The table below lists the effective electron mass, volume per atom, effective hole mass and density of 7 crystals that contain scandium, all calculated with PBE in VASP.

| crystal | electron mass (mₑ) | volume per atom (Å³) | hole mass (mₑ) | density (g/cm³) |
|---|---|---|---|---|
| ScAl2InN4 (Pmm2) | 0.2 | 12.13 | 0.36 | 4.62 |
| ScAl6InN8 (R-3m) | 0.7 | 9.39 | 0.70 | 4.79 |
| YSc4GaN6 (P2/m) | 0.2 | 11.87 | 0.36 | 4.93 |
| ScAlGaN3 (Imm2) | 0.5 | 10.00 | 0.48 | 5.08 |
| Sc3Ga2N5 (R-3m) | 0.3 | 10.83 | 0.50 | 5.28 |
| Y2Sc4InN7 (R3m) | 0.3 | 12.65 | 0.65 | 5.35 |
| LaScO3 (Pnma) | 1.3 | 13.57 | 1.05 | 5.67 |

As a rule of thumb for this table, the effective hole mass is larger in crystals whose effective electron mass is larger. Not every pair fits. ScAlGaN3 has an effective electron mass of 0.5 mₑ and Y2Sc4InN7 one of 0.3 mₑ, so the effective electron mass of ScAlGaN3 is larger, but the effective hole mass of ScAlGaN3 is smaller: 0.48 mₑ, compared with 0.65 mₑ for Y2Sc4InN7.